# Crystals that contain selenium: heat capacity at 300 K, entropy at 298 K and elastic constant C33

We calculated the heat capacity at 300 K, entropy at 298 K and elastic constant C33 of 12 crystals that contain selenium with r2SCAN, using VASP. The results are shown in the table below.

| crystal | structure | isobaric heat capacity at 300 K (J/(K·mol of atoms)) | entropy at 298 K (J/(K·mol of atoms)) | C33 (GPa) |
|---|---|---|---|---|
| Be2TeSe | I-42d | 20.47 | 24.0 | 116 |
| SiSe2 | I-42d | 22.23 | 32.1 | 43 |
| MgSe | R3m | 23.00 | 31.7 | 81 |
| TiSe | WC type | 23.23 | 26.7 | 283 |
| Mg2TeSe | I-42d | 23.27 | 35.0 | 56 |
| Cu2HgSiSe4 | I-42m | 23.61 | 38.5 | 82 |
| VSe | WC type | 23.66 | 26.9 | 346 |
| ZrSe | WC type | 23.66 | 30.0 | 250 |
| HfSe | WC type | 23.91 | 33.0 | 258 |
| InCuSe2 | I-42d | 24.08 | 39.8 | 80 |
| Cd2TeSe | I-42d | 24.29 | 45.5 | 58 |
| HgSe | P3_221 | 24.64 | 50.3 | 39 |

As a rule, crystals with a higher entropy at 298 K have a lower elastic constant C33, though the rule does not hold in every case. We can see an exception when we compare Cu2HgSiSe4 with SiSe2. Cu2HgSiSe4 has the higher entropy at 298 K (38.5 J/(K·mol of atoms) against 32.1 J/(K·mol of atoms)), and yet its elastic constant C33 of 82 GPa is higher than the 43 GPa of SiSe2. Let us look at one more case that does not follow the pattern. For VSe the entropy at 298 K is 26.9 J/(K·mol of atoms) and for Be2TeSe it is 24.0 J/(K·mol of atoms), so VSe has the higher entropy at 298 K. Even so, its elastic constant C33 of 346 GPa is higher than the value of 116 GPa for Be2TeSe.